Minimum direct gaps for a set of crystals of space group P-3m1

We calculated the minimum direct gaps of 13 crystals of space group P-3m1. The method was HSEsol, and the program was VASP. Before these calculations, all structures had been relaxed with PBE. Note one point about the mean atomic mass. It is taken from the formula, not calculated.

| crystal | minimum direct gap (eV) | mean atomic mass (u) |
|---|---|---|
| ScAl3O6 | 5.76 | 22.2 |
| Y2InN3 | 1.89 | 55.8 |
| Mg3SO2 | 1.47 | 22.8 |
| Y3ScO6 | 4.73 | 40.8 |
| ScGa3O6 | 3.69 | 35.0 |
| YAl2N3 | 2.55 | 30.8 |
| ScInCu2O4 | 2.80 | 43.9 |
| Cs2TiF6 | 6.93 | 47.5 |
| Rb2TiF6 | 6.95 | 37.0 |
| ScIn3O6 | 2.48 | 48.5 |
| ScBi3O6 | 2.38 | 76.8 |
| Sc2BN3 | 2.75 | 23.8 |
| La2TeS2 | 3.00 | 93.9 |

For these crystals, the minimum direct gap and the mean atomic mass do not seem to be related. The minimum direct gap averages 2.39 eV over the 3 crystals that contain indium. Over the other crystals it averages 4.02 eV. The series ScAl3O6 5.76 eV, ScGa3O6 3.69 eV, ScIn3O6 2.48 eV replaces one element by heavier members of its group. The minimum direct gap falls each time. Of all crystals here, Rb2TiF6 has the largest minimum direct gap. Its value is 6.95 eV. The smallest minimum direct gap belongs to Mg3SO2, with 1.47 eV.